## Computed surface energy, band gap and electron affinity across films with (110) faces

The table lists the surface energy, band gap and electron affinity of 12 films with (110) faces, calculated with r2SCAN+D3(BJ)-ATM in the unnamed code.

| crystal | crystal structure | film | surface energy (J/m²) | band gap (eV) | electron affinity (eV) |
|---|---|---|---|---|---|
| K2O(110) | antifluorite | 9.0 Å | 0.48 | 1.4 | 1.06 |
| K2NaAlF6(110) | Fm-3m | 11.5 Å | 0.69 | 6.4 | 1.45 |
| Rb2Se(110) | antifluorite | 17.2 Å | 0.29 | 2.0 | 1.47 |
| ScAlN2(110) | P4/mmm | 19.3 Å | 1.32 | 1.4 | 2.33 |
| Mg3Zn2O5(110) | I4/mmm | 4.2 Å | 1.14 | 2.7 | 2.41 |
| NbN(110) | I4_1md | 17.5 Å | 3.23 | 0.4 | 2.46 |
| Bi2SeO6(110) | Ccce | 10.7 Å | 0.37 | 3.2 | 3.62 |
| InAgSe2(110) | I-42d | 6.4 Å | 0.44 | 1.8 | 4.14 |
| CdGeAs2(110) | I-42d | 8.4 Å | 0.68 | 0.8 | 4.40 |
| Cs2PtBr6(110) | Fm-3m | 3.8 Å | 0.19 | 2.1 | 4.43 |
| SnO2(110) | Pbcn | 11.0 Å | 1.65 | 1.8 | 5.69 |
| GeO2(110) | rutile | 6.3 Å | 1.11 | 2.6 | 5.81 |

The data show no evident relation between the surface energy and the electron affinity. Compare K2NaAlF6(110) and CdGeAs2(110): close in surface energy (0.69 J/m², 0.68 J/m²), they are well apart in electron affinity (1.45 eV, 4.40 eV).